Table of band gap and effective electron mass: crystals of space group Pm

Using Quantum ESPRESSO 7.5 at the PBE level, I obtained the band gap and effective electron mass of 14 crystals of space group Pm, as listed below. I obtained the mean atomic mass from the formula of each crystal, not from the calculations. PBE usually underestimates band gaps compared with measurement. Whether all of these crystals can be made is not something these calculations show, and some exist only on paper.

```
crystal        band gap (eV)  mean atomic mass (u)  electron mass (mₑ)
Li8H6BrClO6             4.63                    12               0.577
KNaH2S2                 2.88                    21               0.381
Al5InN6                 2.21                    28               0.262
GaInB2N4                1.85                    33               0.359
ScZn2Al2InO8            2.37                    34               0.312
Al3Ga2InN6              1.83                    35               0.211
Si2Ge3SnN8              2.05                    36               0.299
TaNb2AsO10              1.33                    43               1.242
Ga5InN6                 0.93                    46               0.109
Rb3KCl2F2               4.65                    51               0.508
ScGa3In4N8              0.52                    52               0.092
Cs2SnPbBr3Cl3           1.43                    94               0.225
Cu5AgI6                 1.03                    99               0.150
BeCd2HgTe4              0.56                   118               0.064
```

- In this table TaNb2AsO10 has the largest effective electron mass, 1.242 mₑ, and BeCd2HgTe4 the smallest, 0.064 mₑ.
- In most cases, the crystal with the larger band gap also has the larger effective electron mass.
- One counterexample is Al5InN6 compared with TaNb2AsO10. Its band gap is larger (2.21 eV versus 1.33 eV), while its effective electron mass is smaller (0.262 mₑ versus 1.242 mₑ).